A comparison of minimum optical phonon frequency, volume per atom, bulk modulus and longitudinal speed of sound among crystals of space group Pm

The entries of the following table give the minimum optical phonon frequency, volume per atom, bulk modulus and longitudinal speed of sound of 15 crystals of space group Pm, as computed with MACE-MPA-0 in MACE.

| crystal | min. optical phonon at Γ (cm⁻¹) | volume per atom (Å³) | bulk modulus (GPa) | longitudinal speed of sound (km/s) |
|---|---|---|---|---|
| Mg2In2HgPb | 16.37 | 25.4 | 35.5 | 2.39 |
| Al3Ga2InP6 | 65.85 | 21.7 | 86.2 | 6.52 |
| TaW5Mo2 | 88.38 | 16.2 | 343.2 | 5.62 |
| ZrTi3Si3Ge | 122.13 | 15.9 | 145.5 | 7.09 |
| Zr2Ni2SiGe3 | 64.85 | 15.8 | 118.2 | 4.98 |
| NiPd3Si2Ge2 | 85.97 | 14.9 | 128.9 | 4.97 |
| Fe2Ni5Pd4Pt | 72.29 | 13.2 | 187.0 | 5.15 |
| NiPtSi | 58.88 | 13.1 | 183.9 | 4.60 |
| CoPtSi | 55.03 | 13.0 | 202.0 | 4.86 |
| CoNi3Si2Ge2 | 122.83 | 12.7 | 155.2 | 5.93 |
| Si4GePbN8 | 53.68 | 12.0 | 141.5 | 6.82 |
| Fe4CoNi4Pt | 62.39 | 11.9 | 183.1 | 5.39 |
| Sc4GaInN6 | 93.39 | 11.4 | 185.0 | 7.77 |
| Nb3WC2N2 | 130.79 | 11.0 | 337.3 | 7.16 |
| TiRuWN3 | 75.88 | 10.1 | 213.8 | 5.55 |

The two ends of the range in minimum optical phonon frequency are marked by Nb3WC2N2, with 130.79 cm⁻¹, and by Mg2In2HgPb, with 16.37 cm⁻¹. On the whole, the longitudinal speed of sound follows the minimum optical phonon frequency, with crystals of higher minimum optical phonon frequency mostly showing a higher longitudinal speed of sound. The trend does not hold for every pair. For NiPd3Si2Ge2 the minimum optical phonon frequency is 85.97 cm⁻¹, higher than the 53.68 cm⁻¹ of Si4GePbN8, but the longitudinal speed of sound of NiPd3Si2Ge2 is 4.97 km/s, which is lower than the 6.82 km/s found for Si4GePbN8.